Quantum ESPRESSO was used with PBEsol to calculate change in volume per atom and distance to the site's neighbours. The calculations cover 13 point defects in crystals that contain antimony. The table below gives the results.

\begin{tabular}{lrrrr}
\hline
crystal & crystal structure & defect & change in volume (\%) & mean distance to neighbours (Å) \\
\hline
Al2Ga3InSb6 & P3m1 & Pb-doped, cell of 36 atoms & 2.1 & 2.92 \\
AlInSbP & R3m & 14.3\% Be & -2.3 & 2.36 \\
Sr2GaSbO6 & P4/mbm & Si-doped, cell of 40 atoms & -0.8 & 1.85 \\
LaPd2Sb2 & P4/nmm & 12.5\% Li & 0.2 & 2.68 \\
Al2In4Sb3P3 & P3m1 & Zn-doped, cell of 36 atoms & -0.8 & 2.59 \\
CsHgSb & P6\_3/mmc & Ge-doped, cell of 24 atoms & -1.2 & 2.62 \\
In3Bi2Sb & P3m1 & 16.7\% Ge & -1.8 & 2.78 \\
Al4Sb3As & P-43m & Te-doped, cell of 32 atoms & 0.3 & 2.73 \\
AgSbO3 & Fd-3m & Au-doped, cell of 40 atoms & 0.0 & 2.55 \\
Ga2In4Sb3P3 & Pmm2 & 25\% Cd & -1.6 & 2.77 \\
Sb & C2/m & 12.5\% Ge, +0.75\% biaxial strain in the (11-20) plane & -3.4 & 3.05 \\
Rh4SbAs & R-3m & 14.3\% P & -0.6 & 2.41 \\
Sc6FeSb2 & P-62m & Pb-doped, cell of 27 atoms & 0.6 & 3.03 \\
\hline
\end{tabular}

For Sb with 12.5% Ge, the distance to the site's neighbours is 3.05 Å. No other crystal in the table reaches this value. At the other end, Si-doped Sr2GaSbO6 has the smallest distance to the site's neighbours, 1.85 Å. The distance to the site's neighbours does not follow the change in volume per atom in any clear way here.